# Density and mean nearest-neighbour distance of crystals that contain aluminium

For this part of the report we calculated the density and mean nearest-neighbour distance of 11 crystals that contain aluminium using SevenNet-l3i5+D3(BJ) in SevenNet, and the results are collected in the table.

```
crystal   structure  density (g/cm³)  mean nearest-neighbour distance (Å)
Sc2AlN3        Immm             4.25                                2.121
YAl2InO6       Imm2             5.78                                1.952
AlInSbP        Pmm2             4.52                                2.517
YAl2N3       P2_1/m             4.84                                2.019
Al3BP4        P-43m             2.60                                2.113
AlB2N3     P6_3/mmc             2.21                                1.607
Al3InAs4       Amm2             4.24                                2.480
AlGaO3          R32             5.21                                1.900
GaAlN2           Cm             4.74                                1.905
LaAlO3       I4/mcm             6.52                                2.029
Y2AlGaO6         Cm             5.05                                1.997
```

LaAlO3 comes out with the highest density in the table, 6.52 g/cm³, while AlB2N3 has the lowest, 2.21 g/cm³. The density and the mean nearest-neighbour distance do not seem to be connected in any clear way here. On average, the density is 5.64 g/cm³ for the 4 crystals that contain oxygen and 3.91 g/cm³ for the rest.